Table of density of states near the Fermi level and change in volume per atom for point defects in crystals that contain cobalt

The table lists the density of states near the Fermi level and change in volume per atom of 8 point defects in crystals that contain cobalt, calculated with PBE in VASP 6.6.1.

<table>
<tr><th>crystal</th><th>crystal structure</th><th>defect</th><th>DOS within 0.4 eV of the Fermi level (states/eV per atom)</th><th>change in volume (%)</th></tr>
<tr><td>SrCo2As2</td><td>I4/mmm</td><td>25% Si</td><td>0.7</td><td>-3.282</td></tr>
<tr><td>Co3Rh2Ru</td><td>P3m1</td><td>16.7% Ni</td><td>1.2</td><td>0.173</td></tr>
<tr><td>Co6WMo</td><td>P-6m2</td><td>8.33% Ni</td><td>0.9</td><td>0.183</td></tr>
<tr><td>Ta2Co</td><td>I4/mcm</td><td>12.5% Fe, −1% biaxial strain in the (001) plane</td><td>0.9</td><td>0.256</td></tr>
<tr><td>Fe2CoNi</td><td>P4/mmm</td><td>12.5% Zn</td><td>1.1</td><td>0.574</td></tr>
<tr><td>Al3CoNiRu</td><td>P3m1</td><td>25% Pd</td><td>0.5</td><td>0.817</td></tr>
<tr><td>FeCo3S8</td><td>R-3</td><td>Se-doped, cell of 24 atoms</td><td>0.4</td><td>1.303</td></tr>
<tr><td>CoNiSi4</td><td>R-3m</td><td>Au-doped, cell of 24 atoms</td><td>0.2</td><td>4.394</td></tr>
</table>

Where the density of states near the Fermi level is higher, the change in volume per atom is usually smaller. Take Fe2CoNi with 12.5% Zn and SrCo2As2 with 25% Si. The density of states near the Fermi level of Fe2CoNi with 12.5% Zn is higher, 1.1 states/eV per atom against 0.7 states/eV per atom, but its change in volume per atom, 0.574 %, is larger than that of SrCo2As2 with 25% Si, -3.282 %.